Calculated density and volume per atom of crystals of space group I-42m

The table lists the calculated density and volume per atom of 12 crystals of space group I-42m, obtained at the PBEsol level with VASP.

<table>
<tr><th>crystal</th><th>density (g/cm³)</th><th>volume per atom (Å³)</th></tr>
<tr><td>GaIn3Bi4</td><td>9.1</td><td>28.389</td></tr>
<tr><td>ZnCu2SiTe4</td><td>5.8</td><td>26.036</td></tr>
<tr><td>SrFePb2S6</td><td>4.9</td><td>25.517</td></tr>
<tr><td>MgAg2GeSe4</td><td>5.2</td><td>25.309</td></tr>
<tr><td>AlGa2InAs4</td><td>5.0</td><td>24.040</td></tr>
<tr><td>Cu3BiS4</td><td>5.6</td><td>19.706</td></tr>
<tr><td>MnCu2PtS4</td><td>6.1</td><td>17.245</td></tr>
<tr><td>VCu3O4</td><td>5.6</td><td>11.303</td></tr>
<tr><td>Zr2HfTaO8</td><td>8.5</td><td>10.905</td></tr>
<tr><td>HfTi3O8</td><td>6.2</td><td>10.019</td></tr>
<tr><td>TiAl2PbO6</td><td>6.7</td><td>9.990</td></tr>
<tr><td>LaTiAl2O6</td><td>5.6</td><td>9.954</td></tr>
</table>

The volumes per atom did not follow the densities in any evident way. The density followed from two numbers: the mean atomic mass, in u, and the volume per atom, in Å³. Dividing the first by the second and multiplying by 1.6605 gave g/cm³.